Below are the distance to the site's neighbours and change in volume per atom for 9 point defects in crystals that contain tungsten, calculated with PBEsol as implemented in the unnamed code.

| crystal | crystal structure | defect | mean distance to neighbours (Å) | change in volume (%) |
|---|---|---|---|---|
| Rh3W | P6_3/mmc | Ta-doped, cell of 24 atoms | 2.7158 | 0.4 |
| Nb3W | Pmmm | 8.33% Ta, −0.8% biaxial strain in the (100) plane | 2.8021 | 0.0 |
| TiWSi3C5 | P3m1 | B-doped, cell of 40 atoms | 2.0215 | 0.8 |
| WP | WC type | B-doped, cell of 36 atoms | 2.3655 | −1.2 |
| TiAl2W3C2 | P-3m1 | 8.33% O | 2.1239 | 0.0 |
| W3Mo2 | I4/mmm | Cr-doped, cell of 25 atoms | 2.6869 | −0.9 |
| Ta4Ru3W | I4/mmm | Zr-doped, cell of 32 atoms | 2.7658 | 0.5 |
| HfTi2WO8 | Cmm2 | In-doped, cell of 24 atoms | 2.1600 | 2.8 |
| WO3 | P6/mmm | 16.7% Cu | 1.9136 | −1.1 |

In this table the distance to the site's neighbours and the change in volume per atom show no clear relation to each other. The 3 crystals that contain titanium have a mean change in volume per atom of 1.2 %, against −0.4 % for the rest. The change in volume per atom is largest for In-doped HfTi2WO8, at 2.8 %, and smallest for B-doped WP, at −1.2 %.